Computed density of states near the Fermi level, lattice parameter a, Fermi velocity and density of some crystals of the Cu3Au type

The table collects calculated density of states near the Fermi level, lattice parameter a, Fermi velocity and density for 13 crystals of the Cu3Au type. The method was PBEsol, and the program Quantum ESPRESSO 7.5.

| crystal | DOS within 0.2 eV of the Fermi level (states/eV per atom) | a (Å) | mean Fermi velocity (×10⁵ m/s) | density (g/cm³) |
|---|---|---|---|---|
| TaFe3 | 1.1 | 3.63 | 3.3 | 12.127 |
| Ni3Sb | 0.9 | 3.68 | 2.7 | 9.906 |
| LiPt3 | 0.6 | 3.82 | 5.1 | 17.606 |
| ZrRh3 | 0.9 | 3.91 | 4.4 | 11.151 |
| Li3As | 0.5 | 3.91 | 4.7 | 2.652 |
| CoAu3 | 1.6 | 3.96 | 1.9 | 17.348 |
| InPt3 | 0.7 | 3.99 | 4.0 | 18.328 |
| Ta3Ni | 1.2 | 4.00 | 3.6 | 15.638 |
| AlAu3 | 0.3 | 4.04 | 10.9 | 15.592 |
| GaAu3 | 0.4 | 4.06 | 9.1 | 16.428 |
| InAu3 | 0.3 | 4.15 | 11.7 | 16.401 |
| NbCd3 | 0.4 | 4.23 | 4.9 | 9.467 |
| Li3La | 1.6 | 4.72 | 1.4 | 2.517 |

As a rule, though not always, the crystals whose Fermi velocity is higher are those whose density of states near the Fermi level is lower. An exception is Ta3Ni: its Fermi velocity is higher than that of Ni3Sb (3.6 ×10⁵ m/s against 2.7 ×10⁵ m/s), yet its density of states near the Fermi level is higher (1.2 states/eV per atom against 0.9 states/eV per atom). No crystal in the table exceeds InAu3 in Fermi velocity, which reaches 11.7 ×10⁵ m/s there, and none falls below Li3La, at 1.4 ×10⁵ m/s.